**Density, formation energy and mean nearest-neighbour distance of crystals of two elements**

Listed: density, formation energy and mean nearest-neighbour distance of 9 crystals of two elements, computed with revPBE in GPAW. The mean atomic mass is given by the chemical formula alone and was not calculated.

| crystal | density (g/cm³) | mean atomic mass (u) | formation energy (eV/atom) | mean nearest-neighbour distance (Å) |
|---|---|---|---|---|
| CuIr (R-3m) | 15.5 | 128 | 0.1055 | 2.6655 |
| Ga2Pt (antifluorite) | 10.1 | 112 | −0.5831 | 2.6170 |
| Fe3Pt (Cu3Au type) | 11.2 | 91 | −0.0900 | 2.6668 |
| ScSb (rock salt) | 5.3 | 83 | −0.9383 | 2.9610 |
| AlNi (R-3m) | 5.5 | 43 | −0.4068 | 2.5251 |
| AlFe (CsCl type) | 5.6 | 41 | −0.2845 | 2.5101 |
| Si3Ge (P2/m) | 3.0 | 39 | 0.0305 | 2.3892 |
| Ga2O3 (C2/m) | 5.4 | 37 | −1.6477 | 1.9256 |
| ScB2 (P6/mmm) | 3.6 | 22 | −0.8333 | 2.0614 |

The largest mean nearest-neighbour distance is found for ScSb (2.9610 Å), the smallest for Ga2O3 (1.9256 Å). Where the mean atomic mass is higher, the mean nearest-neighbour distance is usually larger as well. Compare CuIr (mean atomic mass 128 u, mean nearest-neighbour distance 2.6655 Å) with ScSb (mean atomic mass 83 u, mean nearest-neighbour distance 2.9610 Å). CuIr has the higher mean atomic mass, yet the smaller mean nearest-neighbour distance.